# Crystals of three elements, calculated elastic constant C12, effective electron mass and effective hole mass

Below are calculated values of the elastic constant C12, effective electron mass and effective hole mass for 11 crystals of three elements. The method throughout was PBEsol, run in GPAW.

```
crystal      structure  C12 (GPa)  electron mass (mₑ)  hole mass (mₑ)
TaFeSb    half-Heusler        111               0.340            0.93
CaCd2P2          P-3m1         44               0.109            0.17
NaGaS2          I4/mcm         32               0.435            0.73
Al2InSb3         I-4m2         21               0.057            0.12
LiBiTe2           R-3m         20               0.153            0.90
CaMgGe    half-Heusler         17               0.326            1.03
BSbO4         I4_1/amd         12               0.275            1.70
NaReO4        I4_1/amd          9               3.044            2.86
CsGeBr3            R3m          9               0.095            0.04
Li2PdH4         I4/mmm          7               0.334            1.11
KNaTe           P4/nmm          6               0.218            0.67
```

Of the crystals listed, TaFeSb has the highest elastic constant C12, at 111 GPa, whilst KNaTe has the lowest, at 6 GPa. Sorting by elastic constant C12 does not bring the effective hole mass into any recognisable order here. Taking only the 3 crystals that contain antimony gives a mean elastic constant C12 of 48 GPa. The rest of the table gives 18 GPa.